**Computed band gap, effective hole mass and volume per atom, crystals of three elements**

Calculations with LAK in VASP gave the band gap, effective hole mass and volume per atom shown below for 9 crystals of three elements. The mean atomic mass is not a calculated result. It follows from the chemical formula.

| crystal | structure | mean atomic mass (u) | band gap (eV) | hole mass (mₑ) | volume per atom (Å³) |
|---|---|---|---|---|---|
| LuTaO4 | P2/c | 69.99 | 4.789 | 2.3 | 12.237 |
| YScO3 | P3m1 | 36.37 | 4.186 | 1.0 | 12.697 |
| CsLuS2 | R-3m | 93.00 | 2.663 | 0.6 | 28.612 |
| BaTiO3 | P3m1 | 46.64 | 2.361 | 3.4 | 14.212 |
| Sc6AsN5 | P31m | 34.56 | 2.327 | 0.9 | 16.368 |
| GaIn3P4 | P-43m | 67.26 | 1.506 | 0.2 | 25.169 |
| KSnP | P6_3mc | 62.93 | 1.317 | 0.5 | 30.466 |
| V2MoO8 | Cmm2 | 29.62 | 1.202 | 2.0 | 13.256 |
| Si2Ge3Sn | Cc | 65.46 | 0.926 | 0.1 | 24.597 |

The volume per atom and the effective hole mass tend to move in opposite directions. Where the volume per atom is larger, the effective hole mass is mostly smaller. The tendency does not hold for CsLuS2 and Si2Ge3Sn. Although CsLuS2 has the larger volume per atom, 28.612 Å³ against 24.597 Å³, its effective hole mass of 0.6 mₑ is larger than the 0.1 mₑ of Si2Ge3Sn. For the 4 crystals that contain oxygen, the mean effective hole mass is 2.2 mₑ, compared with 0.5 mₑ for the others.